# The volume per atom and density of crystals that contain mercury

The following table summarises calculated volume per atom and density for 8 crystals that contain mercury, obtained with r2SCAN in VASP 6.6.1. The mean atomic mass given in the table is not a calculated result but follows directly from the chemical formula.

```
crystal	structure	volume per atom (Å³)	mean atomic mass (u)	density (g/cm³)
Ag5HgSbO6	P-31c	14.5	73.67	8.4
Zn2BeHg3Te6	Cm	30.9	125.60	6.7
MgHgTe2	Fd-3m	27.7	120.02	7.2
CdHg3TeSeS2	Amm2	29.1	123.11	7.0
MgHgSe2	R3m	27.9	95.71	5.7
Hg2SeS	R3m	27.9	128.05	7.6
ZnHgSeS	P3m1	24.4	94.25	6.4
Ba4ZnCu2HgO8	I4/mmm	17.9	66.90	6.2
```

The volume per atom ranges from 14.5 Å³ for Ag5HgSbO6 to 30.9 Å³ for Zn2BeHg3Te6. In these crystals, a larger volume per atom generally goes along with a higher mean atomic mass. Comparing CdHg3TeSeS2 with Hg2SeS shows a departure from the tendency: CdHg3TeSeS2 has the larger volume per atom (29.1 Å³ versus 27.9 Å³) but the lower mean atomic mass (123.11 u versus 128.05 u). The 3 crystals that contain tellurium have a mean volume per atom of 29.2 Å³, while the mean for the remaining crystals is 22.5 Å³.